Computed surface energy and mean nearest-neighbour distance in films that contain tin

We calculated the surface energy and mean nearest-neighbour distance of 16 films that contain tin with r2SCAN in VASP and give the results in the table.

```
crystal          crystal structure    film  surface energy (J/m²)  mean nearest-neighbour distance (Å)
AuSn(110)                   P4/mmm   4.9 Å                  0.391                                2.907
Sr2TiSnO6(100)              P4/mbm   5.7 Å                  1.101                                2.018
Cu3Sn(0001)               P6_3/mmc   8.5 Å                  1.019                                2.602
Pd3Sn(111)              Cu3Au type   6.9 Å                  1.246                                2.795
Cu3AuSn4(10-10)              P-3m1   3.6 Å                  0.641                                2.586
SnTe(001)                rock salt  15.7 Å                  0.215                                3.043
KSnAs(10-10)                P6_3mc  14.2 Å                  0.649                                2.892
Sn3TeSeS(11-20)               P3m1   6.4 Å                  0.323                                2.669
SnPb2Te2Se(100)               Imm2   6.7 Å                  0.477                                3.008
SnSe(110)                rock salt  14.7 Å                  0.344                                2.878
Sn4PbTe4Se(100)             I4/mmm   8.8 Å                  0.217                                2.948
Ni3Sn(111)              Cu3Au type   6.4 Å                  1.508                                2.533
SnPbTeSe(100)               P4/nmm   6.6 Å                  0.381                                2.808
CdSnAs2(110)                 I-42d   6.5 Å                  0.588                                2.598
Ni3Sn2Bi2(001)                C2/m  15.7 Å                  0.664                                2.613
GaSnTe2(110)                P4/mmm   9.1 Å                  0.195                                2.990
```

The mean nearest-neighbour distance ranges from 2.018 Å for Sr2TiSnO6(100) up to 3.043 Å for SnTe(001). On the whole, the mean nearest-neighbour distance falls as the surface energy rises: where the surface energy is higher, the mean nearest-neighbour distance tends to be smaller. This does not hold for Pd3Sn(111) against Cu3AuSn4(10-10). With 1.246 J/m² its surface energy is higher than the 0.641 J/m² of Cu3AuSn4(10-10), but its mean nearest-neighbour distance is larger: 2.795 Å compared with 2.586 Å. A further case is KSnAs(10-10) compared with Sn3TeSeS(11-20). Although KSnAs(10-10) has the higher surface energy of the two, at 0.649 J/m² against 0.323 J/m², it shows the larger mean nearest-neighbour distance, 2.892 Å against 2.669 Å.